The table below gives the refractive index, birefringence and band gap of 10 crystals of three elements, all calculated with PBE in VASP 6.6.1. Band gaps from PBE tend to fall below the measured ones.

\begin{tabular}{lrrrr}
\hline
crystal & structure & long-wavelength refractive index & birefringence, extraordinary less ordinary index & band gap (eV) \\
\hline
YNbO4 & P-4m2 & 2.6 & -0.42 & 1.694 \\
NaSbO3 & R-3 & 1.8 & -0.24 & 2.643 \\
RbBrO3 & R3m & 1.6 & -0.14 & 4.029 \\
RbClO3 & R3m & 1.5 & -0.12 & 5.351 \\
LaTaO4 & I-4m2 & 2.2 & -0.10 & 2.293 \\
Ba3SrS4 & Pm-3m & 2.2 & 0.00 & 2.219 \\
Li4I3Cl & Pm-3m & 2.0 & 0.00 & 4.314 \\
Mg3ZnO4 & P-43m & 1.8 & 0.00 & 2.648 \\
BaSnF6 & R-3 & 1.4 & 0.00 & 5.531 \\
ZrTiO4 & I4\_1md & 2.5 & 0.19 & 2.309 \\
\hline
\end{tabular}

Of the crystals listed, YNbO4 has the highest refractive index, at 2.6, and BaSnF6 the lowest, at 1.4. Crystals with a higher refractive index tend to have a smaller band gap, although the relation is not strict. One exception is Li4I3Cl: its refractive index of 2.0 is higher than the 1.8 of NaSbO3, but its band gap, 4.314 eV, is larger than that of NaSbO3, 2.643 eV.